Table of mean nearest-neighbour distance and Fermi velocity for crystals with the fluorite structure

Calculations with optB88-vdW in VASP give the mean nearest-neighbour distance and Fermi velocity of the 7 crystals with the fluorite structure shown in the table.

| crystal | mean nearest-neighbour distance (Å) | mean Fermi velocity (×10⁵ m/s) |
|---|---|---|
| ZrSe2 | 2.859 | 2.5 |
| RuSi2 | 2.470 | 5.2 |
| CoGe2 | 2.458 | 5.8 |
| IrSn2 | 2.790 | 7.1 |
| NiSi2 | 2.366 | 7.2 |
| CoSi2 | 2.326 | 7.4 |
| AuSb2 | 2.985 | 11.2 |

Among these crystals the mean nearest-neighbour distance is largest for AuSb2 (2.985 Å) and smallest for CoSi2 (2.326 Å). Fermi velocity and mean nearest-neighbour distance are not clearly related in these crystals.